Results table: Debye temperature, elastic constant C13 and minimum direct gap of crystals that contain aluminium

Below are 8 crystals that contain aluminium with their Debye temperature, elastic constant C13 and minimum direct gap, as calculated using SIESTA with vdW-DF-cx.

\begin{tabular}{lrrrr}
\hline
crystal & structure & elastic Debye temperature (K) & C13 (GPa) & minimum direct gap (eV) \\
\hline
Sc2AlGaN4 & P4/mmm & 859 & 117 & 0.8 \\
Sc2AlN3 & I-4m2 & 562 & 140 & 2.4 \\
BaAlSiH & P3m1 & 388 & 25 & 1.2 \\
Al3CuP2Se2 & P-4m2 & 368 & 60 & 1.0 \\
AlGa2As3 & I-4m2 & 340 & 48 & 0.7 \\
Al2SbAs & P-4m2 & 320 & 44 & 0.8 \\
AlGa2Sb3 & I-4m2 & 259 & 38 & 0.3 \\
KNaAl2Te4 & I422 & 198 & 11 & 1.5 \\
\hline
\end{tabular}

Elastic constant C13 and Debye temperature tend to rise together here, with some exceptions. One exception: AlGa2As3 has the higher elastic constant C13 (48 GPa against 25 GPa for BaAlSiH), yet its Debye temperature (340 K) is lower than that of BaAlSiH (388 K).